## Crystals of space group P4/nmm and their calculated minimum direct gap and minimum optical phonon frequency

The table gives the minimum direct gap and minimum optical phonon frequency calculated for 14 crystals of space group P4/nmm. The calculations were performed with VASP at the r2SCAN level.

<table>
<tr><th>crystal</th><th>minimum direct gap (eV)</th><th>min. optical phonon at Γ (cm⁻¹)</th></tr>
<tr><td>LaClO</td><td>4.593</td><td>116.6</td></tr>
<tr><td>LaSCl</td><td>3.278</td><td>-49.0</td></tr>
<tr><td>SnClF</td><td>3.241</td><td>-88.2</td></tr>
<tr><td>Al2GaN3</td><td>3.070</td><td>152.7</td></tr>
<tr><td>KMgP</td><td>2.355</td><td>108.5</td></tr>
<tr><td>LaCuSO</td><td>1.964</td><td>75.5</td></tr>
<tr><td>KMgAs</td><td>1.830</td><td>102.5</td></tr>
<tr><td>KMgSb</td><td>1.721</td><td>79.4</td></tr>
<tr><td>KCaBi</td><td>1.552</td><td>51.5</td></tr>
<tr><td>CsMgSb</td><td>1.229</td><td>52.0</td></tr>
<tr><td>LaTeCl</td><td>0.979</td><td>62.7</td></tr>
<tr><td>MgCuP</td><td>0.918</td><td>100.2</td></tr>
<tr><td>CsCdP</td><td>0.733</td><td>57.9</td></tr>
<tr><td>CuBiSeO</td><td>0.625</td><td>42.5</td></tr>
</table>

The minimum direct gap ranges from 0.625 eV for CuBiSeO to 4.593 eV for LaClO. Within this set, the minimum direct gap and the minimum optical phonon frequency appear to be unrelated. As is conventional, imaginary phonon frequencies are reported as negative numbers in the table. A structure for which such a frequency is found is not stable in this form.